### Results for crystals that contain lead: volume per atom, maximum zone-centre phonon frequency without LO shift and minimum optical phonon frequency

So far I have finished 10 crystals that contain lead. The table shows their volume per atom, maximum zone-centre phonon frequency without LO shift and minimum optical phonon frequency, all calculated with PET-MAD-S 1.6+D3(BJ) in UPET.

| crystal | structure | volume per atom (Å³) | max. phonon at Γ, no LO shift (cm⁻¹) | min. optical phonon at Γ (cm⁻¹) |
|---|---|---|---|---|
| PbO | P4/nmm | 20.75 | 418 | 85.36 |
| Ba2HfPbO6 | P4/mmm | 15.06 | 709 | 81.35 |
| SiPbAs2 | R3m | 29.13 | 441 | 47.36 |
| SnPbP2 | R3m | 31.08 | 372 | 40.04 |
| PbS2 | P4_2/nmc | 26.41 | 308 | 39.17 |
| BaPbF4 | P4/nmm | 17.32 | 426 | 30.14 |
| SrPbI2F2 | R-3m | 28.64 | 241 | 11.94 |
| SrPbF4 | P4/nmm | 15.99 | 450 | -36.37 |
| SrPbCl4 | P4/nmm | 27.21 | 263 | -58.25 |
| SrPbH4 | P4/nmm | 14.53 | 1212 | -282.51 |

As far as I can see, the volume per atom tends to run against the maximum zone-centre phonon frequency without LO shift: where the maximum zone-centre phonon frequency without LO shift is higher, the volume per atom is usually smaller. I note an exception in SiPbAs2 compared with PbS2: its maximum zone-centre phonon frequency without LO shift is higher (441 cm⁻¹ versus 308 cm⁻¹), while its volume per atom is larger (29.13 Å³ versus 26.41 Å³). I have written imaginary phonon frequencies as negative numbers in this table, so any negative value marks a structure that is not stable in this form.